Table of band gaps for crystals with the zinc-blende structure

Calculated with PW91 in FLEUR, the band gaps of 15 crystals with the zinc-blende structure are set out below. All crystal structures were relaxed beforehand with PBEsol. The column of mean atomic mass follows directly from each formula rather than from the calculations.

| crystal | mean atomic mass (u) | band gap (eV) |
|---|---|---|
| HgS | 116 | 0.00 |
| AlN | 20 | 3.35 |
| InP | 73 | 0.61 |
| BeTe | 68 | 1.98 |
| SiC | 20 | 1.40 |
| ZnTe | 96 | 1.29 |
| HfN | 96 | 0.00 |
| GaSb | 96 | 0.00 |
| CdTe | 120 | 0.70 |
| HgTe | 164 | 0.00 |
| GaN | 42 | 1.78 |
| GaAs | 72 | 0.43 |
| MgSe | 52 | 2.65 |
| GaBi | 139 | 0.00 |
| HgSe | 140 | 0.00 |

For the 3 crystals that contain mercury, the band gap averages 0.00 eV. The remaining entries average 1.18 eV. On the whole, a higher mean atomic mass goes with a smaller band gap. The tendency does not hold for ZnTe and GaAs. Here the crystal with the higher mean atomic mass, ZnTe (96 u against 72 u), has the larger band gap (1.29 eV against 0.43 eV). CdTe and HfN likewise break the trend. The mean atomic mass of CdTe is higher, at 120 u compared with 96 u, whereas its band gap is larger: 0.70 eV against 0.00 eV for HfN.